Calculations with PBEsol in Quantum ESPRESSO have now been completed for 9 point defects in crystals that contain iron, and the table presents the resulting distance to the site's neighbours, density of states near the Fermi level and maximum atomic spin moment.

| crystal | crystal structure | defect | mean distance to neighbours (Å) | DOS within 0.4 eV of the Fermi level (states/eV per atom) | max. spin moment of an atom (μB) |
|---|---|---|---|---|---|
| CrFeB4 | P-6m2 | Mn-doped, cell of 24 atoms | 2.0834 | 0.459 | 0.06 |
| TiFeH2 | Cmmm | 25% Al | 2.0590 | 0.553 | 1.02 |
| FeGe | P6/mmm | 16.7% Si | 2.4313 | 0.792 | 1.38 |
| ZrFe2 | cubic Laves | Cu-doped, cell of 24 atoms | 2.4874 | 0.956 | 1.78 |
| HfFe2 | cubic Laves | 25% Zr | 2.8951 | 0.845 | 1.82 |
| MnFe | CsCl type | 6.25% Ni | 2.4163 | 1.359 | 1.87 |
| LaFeNi4 | P-6m2 | 12.5% Co | 2.4227 | 1.135 | 2.57 |
| Fe4N | Pm-3m | 25% O | 1.8963 | 0.972 | 2.65 |
| Fe3Ni | Fm-3m | Ag-doped, cell of 32 atoms | 2.5276 | 1.015 | 2.71 |

Among all entries, the density of states near the Fermi level is highest for MnFe with 6.25% Ni, with 1.359 states/eV per atom, and lowest for Mn-doped CrFeB4, with 0.459 states/eV per atom. Crystals with a larger maximum atomic spin moment tend to have a higher density of states near the Fermi level as well, although the relation is not strict. This does not hold for Fe4N with 25% O and MnFe with 6.25% Ni. The maximum atomic spin moment is 2.65 μB for Fe4N with 25% O and 1.87 μB for MnFe with 6.25% Ni, while the density of states near the Fermi level is 0.972 states/eV per atom and 1.359 states/eV per atom, so the density of states near the Fermi level of Fe4N with 25% O is lower.